Density of states near the Fermi level and work function for films that contain rhenium

Below you will find 6 films that contain rhenium. Their density of states near the Fermi level and work function were computed with r2SCAN in VASP 6.6.1. Before running these calculations, we relaxed all structures with PBE.

```json
[
  {"crystal": "YRe2(10-10)", "crystal structure": "P6_3/mmc", "film": "14.1 Å", "DOS within 0.2 eV of the Fermi level (states/eV per atom)": 0.7, "work function (eV)": 3.2},
  {"crystal": "ZrRe2(10-10)", "crystal structure": "P6_3/mmc", "film": "13.7 Å", "DOS within 0.2 eV of the Fermi level (states/eV per atom)": 0.8, "work function (eV)": 3.9},
  {"crystal": "TiTaRe2(110)", "crystal structure": "Heusler", "film": "8.9 Å", "DOS within 0.2 eV of the Fermi level (states/eV per atom)": 0.8, "work function (eV)": 4.7},
  {"crystal": "TaReW(10-10)", "crystal structure": "–", "film": "8 Å, Re at the surface", "DOS within 0.2 eV of the Fermi level (states/eV per atom)": 0.8, "work function (eV)": 4.7},
  {"crystal": "NbReSi(10-10)", "crystal structure": "P-62m", "film": "5.9 Å", "DOS within 0.2 eV of the Fermi level (states/eV per atom)": 0.9, "work function (eV)": 4.5},
  {"crystal": "Ru3Re(0001)", "crystal structure": "P6_3/mmc", "film": "4.3 Å", "DOS within 0.2 eV of the Fermi level (states/eV per atom)": 1.2, "work function (eV)": 5.0}
]
```

Crystals with a higher density of states near the Fermi level tend to have a larger work function as well, though not in every case. The tendency does not hold for NbReSi(10-10) and TiTaRe2(110). The density of states near the Fermi level of NbReSi(10-10) is 0.9 states/eV per atom and that of TiTaRe2(110) is 0.8 states/eV per atom, but the work function of NbReSi(10-10) (4.5 eV) is smaller than that of TiTaRe2(110) (4.7 eV). The largest work function in the table belongs to Ru3Re(0001) (5.0 eV). The smallest work function belongs to YRe2(10-10) (3.2 eV).